A table of effective hole mass and Debye temperature for crystals that contain phosphorus

We calculated the effective hole mass and Debye temperature of 6 crystals that contain phosphorus with HISS, using the unnamed plane-wave code, and collected the results in the table. You can get the mean atomic mass from the formula alone, without any calculation of the crystal.

| crystal | mean atomic mass (u) | hole mass (mₑ) | elastic Debye temperature (K) |
|---|---|---|---|
| Zn3In3As2PTe3 (Cm) | 92.02 | 0.19 | 257.6 |
| Zn3In3AsP2Te3 (Cm) | 88.36 | 0.21 | 265.5 |
| AlB3As2P2 (Fmm2) | 33.90 | 0.25 | 722.0 |
| Al3BAs2P2 (Fmm2) | 37.94 | 0.30 | 547.9 |
| B4AsP3 (Cm) | 26.39 | 0.32 | 990.0 |
| Na3P (ReO3 type) | 24.99 | 1.36 | 255.6 |

There is no clear tendency between mean atomic mass and Debye temperature among these crystals. Start with the extremes: the Debye temperature is highest for B4AsP3, at 990.0 K, and lowest for Na3P, at 255.6 K. The 3 crystals that contain boron have a mean Debye temperature of 753.3 K, the others one of 259.6 K.

Some of these crystals exist only on paper, and calculations like these do not show which of them can be made.